Calculated volume per atom and density of crystals that contain tungsten

The table below lists the volume per atom and density of 18 crystals that contain tungsten, calculated at the PBEsol level with GPAW 26.7.0.

| crystal | volume per atom (Å³) | density (g/cm³) |
|---|---|---|
| Na4WMoO8 (F-43m) | 13.424 | 4.416 |
| Ti2Al5W (Pmm2) | 15.421 | 5.579 |
| CdCu2WO4 (I4mm) | 15.664 | 6.458 |
| Y2WO6 (Cmce) | 12.758 | 6.619 |
| ReW3O12 (I4mm) | 13.655 | 7.066 |
| V2WC3 (P-62c) | 9.505 | 9.369 |
| WMo4As4P (Cm) | 15.531 | 9.605 |
| Ta2WSi3 (Cmcm) | 16.009 | 10.891 |
| TiNbW2C4 (Pmm2) | 10.601 | 10.896 |
| VWC2 (Pmm2) | 9.717 | 11.056 |
| CoWSi (Pnma) | 12.345 | 12.144 |
| Nb2W2CN (P4mm) | 12.484 | 12.847 |
| WGe (WC type) | 15.635 | 13.619 |
| Ta4WCN4 (P3m1) | 10.643 | 15.223 |
| HfCoW (Fmmm) | 15.131 | 15.410 |
| W4Mo3 (C2/m) | 15.536 | 15.623 |
| W3Mo2 (C2/m) | 15.548 | 15.880 |
| ReW3 (R-3m) | 15.423 | 19.857 |

Comparing the volume per atom with the density, we find no clear trend in this table. Density follows directly from the mean atomic mass and the volume per atom: dividing the former, in u, by the latter, in Å³, and multiplying by 1.6605 yields the density in g/cm³. For the 4 crystals that contain oxygen, the mean density amounts to 6.140 g/cm³, whereas the other crystals have a mean of 12.714 g/cm³.